Change in volume per atom and distance to the site's neighbours of point defects in crystals that contain germanium from calculation

For 16 point defects in crystals that contain germanium, the change in volume per atom and distance to the site's neighbours given below were calculated with PBEsol using GPAW.

```
crystal        crystal structure                                                                defect  change in volume (%)  mean distance to neighbours (Å)
Si15Ge                      Amm2                                             P-doped, cell of 32 atoms                 -0.85                             2.34
Ge5Sn3                        Pm                                                              16.7% Ga                 -2.79                             2.49
GeSnSe4                      I-4                                                                20% Al                 -4.10                             2.41
Si9Ge                        R3m                                             P-doped, cell of 40 atoms                 -0.98                             2.34
GeS                          R3m                                                                25% Sb                  6.52                             2.76
Pt3Ge2                      Cmcm                                                              12.5% Bi                  3.09                             2.76
SiGe6Sn5                    P3m1                                                              16.7% As                  0.90                             2.50
Si5Ge7                        Cm                                                                20% In                  4.48                             2.58
SiGe2Sn                     P3m1                                                                25% In                 -0.72                             2.56
Si7Ge                         R3  As-doped, −1.5% biaxial strain in the (0001) plane, cell of 32 atoms                  0.23                             2.44
SiGe                       P-6m2                                                                25% In                  6.50                             2.63
TaGe2                     P6_222                                                              5.56% Zn                 -0.30                             2.76
Si4Ge5Sn                    Imm2                                             P-doped, cell of 30 atoms                 -0.89                             2.35
GeSnSb2Te3Se2                 Cm                                                                25% Pb                  0.77                             3.06
Co3Pt5Si7Ge                   Pm                                                              14.3% Al                  1.04                             2.56
Si2GeC                      P3m1                                            Sn-doped, cell of 36 atoms                  0.95                             2.47
```

The largest change in volume per atom belongs to GeS with 25% Sb, at 6.52 %. The smallest belongs to GeSnSe4 with 20% Al, at -4.10 %. The distance to the site's neighbours and the change in volume per atom tend to rise together: a larger distance to the site's neighbours usually means a larger change in volume per atom. For GeSnSb2Te3Se2 with 25% Pb and Si5Ge7 with 20% In, the distance to the site's neighbours is 3.06 Å and 2.58 Å, and the change in volume per atom is 0.77 % and 4.48 %. Here the crystal with the larger distance to the site's neighbours has the smaller change in volume per atom, against the tendency. With distances to the site's neighbours of 2.58 Å and 2.56 Å, Si5Ge7 with 20% In and SiGe2Sn with 25% In are almost equal in this respect. Their changes in volume per atom, 4.48 % and -0.72 %, are not.